## Summary of layer spacing, ionisation energy, effective electron mass and electron affinity for sheets that contain sulfur

The layer spacing, ionisation energy, effective electron mass and electron affinity of 11 sheets that contain sulfur were calculated with the unnamed plane-wave code at the r2SCAN+D3(BJ) level and are collected in the table.

```
crystal,form,layer spacing (Å),ionisation energy (eV),electron mass (mₑ),electron affinity (eV)
Cu2SO4,3 layers,3.6344,5.2,0.768,3.365
InSbS,2 layers,5.6474,5.5,0.227,3.652
GaS,2 layers,7.7789,6.2,0.506,3.779
ZnGa2S4,2 layers,12.1318,5.5,0.200,3.809
As2Te2S,2 layers,9.6873,4.9,0.094,3.963
WMoSe2S2,2 layers,6.3452,5.4,0.420,4.098
GeSnS4,2 layers,5.5644,6.1,0.270,4.508
InS,4 layers,8.1274,6.1,0.213,4.641
SiS2,2 layers,5.8699,6.7,0.276,4.981
SnS2,2 layers,5.9709,7.1,0.370,5.226
ZrHf2TiS8,2 layers,5.8452,6.6,0.598,5.633
```

On the whole, the ionisation energy is higher where the electron affinity is larger. Compare As2Te2S and InSbS: 3.963 eV against 3.652 eV for the electron affinity, but 4.9 eV against 5.5 eV for the ionisation energy, so the ionisation energy of As2Te2S is lower despite its larger electron affinity. The largest electron affinity belongs to ZrHf2TiS8 (5.633 eV), the smallest electron affinity to Cu2SO4 (3.365 eV).